# Results for single layers: effective electron mass, electron affinity, band gap and ionisation energy

For 9 single layers, the effective electron mass, electron affinity, band gap and ionisation energy were calculated with rSCAN in GPAW 26.7.0. The results are given in the following table. The geometries were taken from an earlier relaxation with r2SCAN.

```
crystal,electron mass (mₑ),electron affinity (eV),band gap (eV),ionisation energy (eV)
InI3,1.286,4.53,2.197,6.729
InCl3,0.828,4.07,4.543,8.617
InBr3,0.680,4.21,3.522,7.729
TiSn3S8,0.458,6.05,0.826,6.875
Hf3TeSeS4,0.431,4.98,1.149,6.129
HfSn3S8,0.344,5.85,1.176,7.027
InS,0.250,4.50,2.175,6.673
In2SeS,0.224,4.42,2.018,6.438
InSe,0.192,4.36,1.898,6.262
```

At 6.05 eV, the electron affinity of TiSn3S8 is the largest in this set. That of InCl3, at 4.07 eV, is the smallest. A tendency is apparent: where the electron affinity is larger, the band gap is usually smaller. This does not hold for InI3 and InSe. The electron affinity is 4.53 eV for InI3 and 4.36 eV for InSe, whereas the band gap is 2.197 eV for InI3 and 1.898 eV for InSe, so that the band gap of InI3 is larger. A mean electron affinity of 4.35 eV is obtained for the 6 crystals that contain indium, against 5.63 eV for all others.